Computed effective hole mass, effective electron mass and band gap of crystals of four elements

This entry records effective hole mass, effective electron mass and band gap of 11 crystals of four elements. The values were calculated with PBEsol+D3, using SIESTA. The crystal structures had been relaxed with r2SCAN beforehand. The mean atomic mass was derived from the formula alone.

```
crystal      structure  hole mass (mₑ)  mean atomic mass (u)  electron mass (mₑ)  band gap (eV)
K2CaC2O6          R-3m            2.22                    22                 1.1            4.4
Ba3AsPO8           R3m            2.46                    50                 0.5            4.3
CsRbTl2Cl6       F-43m            0.61                    84                 0.3            0.9
SiGe2SnO8         C2/m            1.36                    35                 0.3            1.7
InSiCN            P3m1            0.53                    42                 0.2            1.6
MgZn2CdO4           Pm            0.54                    41                 0.2            0.9
MgZnCd2O4         Amm2            0.39                    47                 0.1            0.6
Hg2Ge2N3Cl3         R3            0.88                    69                 0.1            0.3
AlGaAg2Se4         I-4            0.28                    79                 0.1            0.9
AlGaAg2Te4         I-4            0.18                   103                 0.1            0.8
Zn3Hg2SeS4         R3m            0.22                    80                 0.1            0.4
```

In most pairs of crystals, the one with the larger band gap also had the larger effective electron mass. The comparison of InSiCN with CsRbTl2Cl6 ran the other way. With 1.6 eV against 0.9 eV, InSiCN had the larger band gap, yet its effective electron mass of 0.2 mₑ was smaller than the 0.3 mₑ of CsRbTl2Cl6. Of the crystals listed, 5 contain oxygen. Their mean band gap was 2.4 eV, that of the others 0.8 eV.